What follows are calculated elastic constant C13, Poisson's ratio and Debye temperature for 9 crystals of two elements. I did the calculations in GPAW at the PBE level.

```
crystal	structure	C13 (GPa)	Poisson's ratio	elastic Debye temperature (K)
BSb	wurtzite	19.4	0.15	470.19
ZnBe5	P6/mmm	25.9	0.16	834.16
TaSi2	I4/mmm	102.0	0.19	533.14
SiS2	I-42d	23.1	0.20	335.77
YGa2	P6/mmm	42.9	0.22	345.51
InBi	wurtzite	16.9	0.30	140.35
NbCu	P4/mmm	129.0	0.35	337.56
MnSe	wurtzite	39.3	0.38	201.19
AuPt	R-3m	145.6	0.39	200.35
```

ZnBe5 comes out on top in Debye temperature at 834.16 K, while InBi sits at the bottom with 140.35 K. As far as I can see, Debye temperature tends to drop as Poisson's ratio rises in this set. I'd point out MnSe and InBi as a counterexample. MnSe has a Poisson's ratio of 0.38 and InBi one of 0.30, while their Debye temperatures are 201.19 K and 140.35 K, so the Debye temperature of MnSe is higher.